Crystals that contain aluminium: calculated effective electron mass and minimum direct gap

The table lists 9 crystals that contain aluminium with their effective electron mass and minimum direct gap, calculated with PBEsol in CP2K. Each crystal structure had been relaxed with r2SCAN beforehand. The mean atomic mass needs no calculation beyond the formula itself.

| crystal | electron mass (mₑ) | minimum direct gap (eV) | mean atomic mass (u) |
|---|---|---|---|
| Lu2ScAlO6 (I4/m) | 0.91 | 3.557 | 51.79 |
| LaAl2BiO6 (P4/mmm) | 0.37 | 3.133 | 49.78 |
| LiHf2AlO6 (Pmm2) | 0.49 | 2.627 | 48.69 |
| LaLuAl2O6 (P-3m1) | 0.38 | 3.605 | 46.38 |
| TaAlO4 (C2/m) | 1.17 | 4.456 | 45.32 |
| YTaNbAlO8 (P2) | 4.23 | 3.506 | 43.14 |
| SrHfAl2O6 (R32) | 0.64 | 3.812 | 41.61 |
| AlGa5N6 (R3) | 0.19 | 2.176 | 38.30 |
| ZnAl2SnN4 (Pm) | 0.18 | 0.946 | 36.76 |

The effective electron mass and the minimum direct gap tend to rise together: a larger effective electron mass usually means a larger minimum direct gap. YTaNbAlO8 and SrHfAl2O6 go against this tendency: YTaNbAlO8 has the larger effective electron mass (4.23 mₑ against 0.64 mₑ), yet its minimum direct gap, 3.506 eV, is smaller than that of SrHfAl2O6, 3.812 eV.